This table gives calculated longitudinal speed of sound, density of states at the Fermi level and Poisson's ratio of 10 elemental crystals. The calculations were done with r2SCAN in the unnamed plane-wave code.

| crystal | structure | longitudinal speed of sound (km/s) | DOS at the Fermi level (states/eV per atom) | Poisson's ratio |
|---|---|---|---|---|
| Cu | fcc | 5.1 | 0.29 | 0.3418 |
| Ir | fcc | 5.6 | 0.90 | 0.2388 |
| Pt | fcc | 4.0 | 1.94 | 0.4049 |
| W | bcc | 5.3 | 0.35 | 0.2896 |
| Mo | bcc | 6.6 | 0.54 | 0.3002 |
| Sn | diamond | 3.7 | 0.02 | 0.2552 |
| Ta | bcc | 4.2 | 1.21 | 0.3466 |
| Pd | fcc | 4.5 | 2.32 | 0.3925 |
| Ru | fcc | 7.0 | 1.04 | 0.2470 |
| Au | P6_3/mmc | 3.1 | 0.28 | 0.4359 |

For most crystals, the higher the Poisson's ratio, the lower the longitudinal speed of sound. Compare Cu and Sn. With 0.3418, the Poisson's ratio of Cu is higher than the 0.2552 of Sn, yet its longitudinal speed of sound, 5.1 km/s, is higher than 3.7 km/s. No crystal in the table exceeds the longitudinal speed of sound of Ru, 7.0 km/s, and none falls below that of Au, 3.1 km/s.